Here are 12 crystals of the Cu3Au type that contain silver. For each I give the density, Fermi velocity and lattice parameter a as I calculated them at the PBEsol level with VASP.

| crystal | density (g/cm³) | mean Fermi velocity (×10⁵ m/s) | a (Å) |
|---|---|---|---|
| Zr3Ag | 7.73 | 2.9 | 4.3442 |
| Ag3Bi | 11.24 | 11.0 | 4.2847 |
| CdAg3 | 10.44 | 12.8 | 4.1101 |
| Ta3Ag | 15.58 | 3.8 | 4.1088 |
| Nb3Ag | 9.32 | 3.8 | 4.0995 |
| AgAu3 | 17.21 | 10.0 | 4.0700 |
| Ti3Ag | 6.37 | 1.5 | 4.0322 |
| GaAg3 | 9.97 | 11.5 | 4.0314 |
| MnAg3 | 9.63 | 5.2 | 4.0261 |
| AlAg3 | 8.98 | 12.1 | 4.0171 |
| AgW3 | 17.49 | 6.3 | 3.9710 |
| V3Ag | 7.76 | 2.4 | 3.8212 |

I get the largest lattice parameter a for Zr3Ag (4.3442 Å) and the smallest lattice parameter a for V3Ag (3.8212 Å). There is no pattern I can make out linking Fermi velocity to lattice parameter a for these crystals. When only one element is replaced by the next one down its group, I see the lattice parameter a increase each time: V3Ag 3.8212 Å, Nb3Ag 4.0995 Å, Ta3Ag 4.1088 Å.